**Results for crystals that contain magnesium: formation energy and maximum atomic spin moment**

Calculations with PBE in Quantum ESPRESSO yield the formation energy and maximum atomic spin moment of 11 crystals that contain magnesium, which the table collects. The column of mean atomic mass follows from the chemical formula and was not calculated.

\begin{tabular}{lrrrr}
\hline
crystal & structure & formation energy (eV/atom) & mean atomic mass (u) & max. spin moment of an atom (μB) \\
\hline
MgMnZnN3 & Cc & -0.3050 & 31.11 & 1.499 \\
MgMnTe2 & P-3m1 & -0.4817 & 83.61 & 4.380 \\
MgMnTe2 & R3m & -0.4830 & 83.61 & 4.337 \\
MgCu4O5 & R3m & -0.8326 & 35.85 & 0.364 \\
MgCu2O4 & spinel & -0.9961 & 30.77 & 0.929 \\
MgCo4O5 & R3m & -1.0297 & 34.00 & 2.397 \\
MgZn2CuO4 & P-42m & -1.4028 & 35.33 & 0.564 \\
MgCr4FeO8 & Imm2 & -1.9971 & 29.72 & 3.158 \\
Mg2CrO4 & I4/mmm & -2.0152 & 23.51 & 1.493 \\
MgV2O4 & Imma & -2.3498 & 27.17 & 1.566 \\
MgTi2MnO6 & R3 & -2.6930 & 27.10 & 3.931 \\
\hline
\end{tabular}

Of the crystals in the table, MgMnTe2 (P-3m1) has the largest maximum atomic spin moment, 4.380 μB, and MgCu4O5 the smallest maximum atomic spin moment, 0.364 μB. In this table, the maximum atomic spin moment and the mean atomic mass are not related in any clear way. Averaged over the 3 crystals that contain copper, the maximum atomic spin moment is 0.619 μB. Over the remaining crystals it is 2.845 μB.